Crystals of space group I4/mcm and their mean nearest-neighbour distance, extinction coefficient at 193 nm and density

We calculate the mean nearest-neighbour distance, extinction coefficient at 193 nm and density of 6 crystals of space group I4/mcm with r2SCAN in VASP 6.6.1, and the following table reports the results.

| crystal | mean nearest-neighbour distance (Å) | extinction coefficient at 193 nm | density (g/cm³) |
|---|---|---|---|
| SrSnO3 | 2.1646 | 0.33 | 6.342 |
| SrMoO3 | 2.1506 | 0.71 | 6.113 |
| InTe | 3.0254 | 2.17 | 6.037 |
| CaMoO3 | 2.0841 | 0.39 | 5.135 |
| AgGaS2 | 2.3981 | 1.74 | 4.989 |
| GaInS2 | 2.4504 | 1.76 | 4.505 |

The extinction coefficient at 193 nm spans a range from 0.33 for SrSnO3 to 2.17 for InTe. A higher extinction coefficient at 193 nm tends to go with a larger mean nearest-neighbour distance in this table. Compare SrMoO3 with SrSnO3. The extinction coefficient at 193 nm of SrMoO3 is higher (0.71 against 0.33), while its mean nearest-neighbour distance is smaller (2.1506 Å against 2.1646 Å).